# The elastic constant C33, elastic constant C11 and transverse speed of sound of crystals that contain gold

Listed below are 18 crystals that contain gold together with their elastic constant C33, elastic constant C11 and transverse speed of sound, as calculated with EAM using LAMMPS 22 Jul 2025. The mean atomic mass requires no calculation, since it is determined by the formula alone.

```
crystal    structure  C33 (GPa)  C11 (GPa)  transverse speed of sound (km/s)  mean atomic mass (u)
FeAuPt2       P4/mmm      310.0     299.13                              1.87                 160.7
Co2Au3          R-3m      254.2     250.80                              1.66                 141.8
AuPt         WC type      247.2     223.29                              1.35                 196.0
Ni3Au           R-3m      221.0     194.55                              1.83                  93.3
Co5Ag6Au        P3m1      217.3     214.73                              2.06                  94.9
Ag2Au7         P-31m      216.1     205.45                              1.33                 177.2
Zr2FeAu3        R-3m      201.7     250.59                              1.81                 138.2
AuPd          P4/mmm      200.1     240.94                              1.54                 151.7
Au8Pt         I4/mmm      191.5     207.97                              1.19                 196.8
Ag6Au7          R-3m      182.8     168.96                              1.26                 155.8
TiAu8         I4/mmm      173.5     202.19                              1.23                 180.4
Fe2Ni3Au3      P-4m2      170.8     157.34                              1.65                 109.8
Ag4Au           R-3m      167.7     168.11                              1.60                 125.7
Ag5Au4        I4/mmm      150.0     172.96                              1.50                 147.5
AgAu          P4/mmm      149.5     211.42                              1.51                 152.4
Cu2AgAu       I4/mmm      122.6     172.74                              1.54                 108.0
Cu2AgAu       P4/mmm      122.1     174.42                              1.51                 108.0
CuAu          P4/mmm      118.5     193.16                              1.50                 130.3
```

For most pairs of crystals, the one with the higher mean atomic mass has the lower transverse speed of sound. One counterexample is FeAuPt2, whose mean atomic mass of 160.7 u is higher than that of Cu2AgAu (P4/mmm) (108.0 u). Its transverse speed of sound of 1.87 km/s is nevertheless higher than the 1.51 km/s found for Cu2AgAu (P4/mmm). Splitting the table by whether the crystals contain iron gives a mean transverse speed of sound of 1.78 km/s for those 3 and 1.51 km/s for the rest.